**Calculated mean nearest-neighbour distance, maximum zone-centre phonon frequency without LO shift and density of crystals of three elements**

Below are calculated mean nearest-neighbour distance, maximum zone-centre phonon frequency without LO shift and density for 9 crystals of three elements. The method throughout is LDA, and the code is SIESTA 5.4.2. No calculation is needed for the mean atomic mass: it follows from the chemical formula.

\begin{tabular}{lrrrrr}
\hline
crystal & structure & mean atomic mass (u) & mean nearest-neighbour distance (Å) & max. phonon at Γ, no LO shift (cm⁻¹) & density (g/cm³) \\
\hline
Pb2SeS & Amm2 & 131.36 & 2.784 & 204.3 & 8.457 \\
Al2CuRh & Heusler & 55.10 & 2.554 & 324.6 & 7.136 \\
CuPbS2 & P4/mmm & 83.72 & 2.645 & 321.5 & 7.087 \\
Al4CoIr & P4/mmm & 59.85 & 2.452 & 431.6 & 6.450 \\
GeTeSe & P3m1 & 93.07 & 2.696 & 225.4 & 6.391 \\
TiNb2Se6 & R-3 & 78.61 & 2.555 & 313.9 & 6.349 \\
CsPbI3 & cubic perovskite & 144.16 & 3.339 & 101.8 & 5.104 \\
MgTiO3 & I4/mcm & 24.03 & 1.969 & 901.6 & 3.956 \\
Ca2SbI & P3m1 & 82.20 & 3.039 & 221.7 & 3.771 \\
\hline
\end{tabular}

On the whole, the maximum zone-centre phonon frequency without LO shift goes down as the mean nearest-neighbour distance goes up. Expect some exceptions. For CuPbS2 and TiNb2Se6 the rule breaks down. The mean nearest-neighbour distance is 2.645 Å for CuPbS2 and 2.555 Å for TiNb2Se6, while the maximum zone-centre phonon frequency without LO shift is 321.5 cm⁻¹ for CuPbS2 and 313.9 cm⁻¹ for TiNb2Se6, so the maximum zone-centre phonon frequency without LO shift of CuPbS2 is higher. No crystal in the table has a maximum zone-centre phonon frequency without LO shift above that of MgTiO3 (901.6 cm⁻¹) or below that of CsPbI3 (101.8 cm⁻¹).